For 11 crystals that contain hafnium, I calculated the density and volume per atom with CHGNet 0.3.0 in the chgnet package, and the results are in the table below. The average atomic mass column needs no calculation beyond the formula itself.

| crystal | structure | mean atomic mass (u) | density (g/cm³) | volume per atom (Å³) |
|---|---|---|---|---|
| HfSiGe2O8 | P3 | 40.0 | 3.4 | 19.4 |
| SrSc2HfO6 | Imm2 | 45.2 | 5.8 | 13.0 |
| Hf2WMoO10 | Cm | 56.9 | 6.7 | 14.2 |
| Hf2SiPbO8 | P2 | 60.0 | 8.6 | 11.6 |
| Hf3VO8 | P-4m2 | 59.5 | 9.0 | 11.0 |
| Hf3GeO8 | P-43m | 61.3 | 9.4 | 10.8 |
| HfO2 | P4_2/nmc | 70.2 | 10.3 | 11.3 |
| HfV | CsCl type | 114.7 | 10.7 | 17.9 |
| ZrHf5N6 | P-62m | 89.0 | 12.6 | 11.8 |
| Hf2CN | P4/mmm | 95.7 | 13.2 | 12.1 |
| Hf4CN3 | Pm-3m | 96.0 | 13.4 | 11.9 |

Crystals with a higher density mostly have a higher mean atomic mass as well, though not in every case. Hf2CN and HfV go the other way. The density is 13.2 g/cm³ for Hf2CN and 10.7 g/cm³ for HfV, so higher for Hf2CN, but the mean atomic mass of Hf2CN is lower, 95.7 u against 114.7 u. The lower density of HfV comes entirely from the space its atoms occupy. Each takes 17.9 Å³ on average, while those of Hf2CN take 12.1 Å³, and this difference outweighs the heavier atoms of HfV.

Keep in mind that some of these crystals exist only on paper, and the calculations say nothing about whether each one can be made.